# Calculated maximum shift of a host atom, outward shift of the neighbours and defect formation energy of point defects in crystals that contain chlorine

Calculations with SevenNet-l3i5, run in SevenNet 0.13.0, provide the maximum shift of a host atom, outward shift of the neighbours and defect formation energy of the 7 point defects in crystals that contain chlorine listed below.

| crystal | crystal structure | defect | max. shift of a host atom (Å) | mean outward shift of neighbours (Å) | defect formation energy (eV) |
|---|---|---|---|---|---|
| LaBi2ClO4 | P4/mmm | La-on-Bi antisite, cell of 32 atoms | 0.180 | 0.06 | -5.590 |
| TlCl | rock salt | Tl vacancy, cell of 31 atoms | 0.078 | 0.08 | -0.986 |
| CsCl | CsCl type | Cs vacancy, cell of 31 atoms | 0.216 | 0.11 | -0.677 |
| CsK3Cl4 | Pm-3m | K-on-Cs antisite, cell of 32 atoms | 0.146 | -0.15 | -0.287 |
| Cs2ClF | R-3m | Cs vacancy, −1.2% biaxial strain in the (0001) plane, cell of 27 atoms | 0.269 | 0.20 | 3.265 |
| Cs2Tl2Cl3F3 | R3m | Cs vacancy (12-fold site), cell of 29 atoms | 0.619 | 0.06 | 4.079 |
| AlCl3 | R-3c | Al-on-Cl antisite, cell of 32 atoms | 0.318 | 0.10 | 8.935 |

As a rule, those crystals whose defect formation energy is higher also have a maximum shift of a host atom that is larger. Not every crystal fits. The Tl vacancy in TlCl has a higher defect formation energy than the La-on-Bi antisite in LaBi2ClO4 (-0.986 eV against -5.590 eV), but a smaller maximum shift of a host atom (0.078 Å against 0.180 Å). The maximum shift of a host atom is largest for the Cs vacancy in Cs2Tl2Cl3F3, with 0.619 Å, and smallest for the Tl vacancy in TlCl, with 0.078 Å. Each defect is taken to be neutral, and its energy is for atoms exchanged with the pure elements.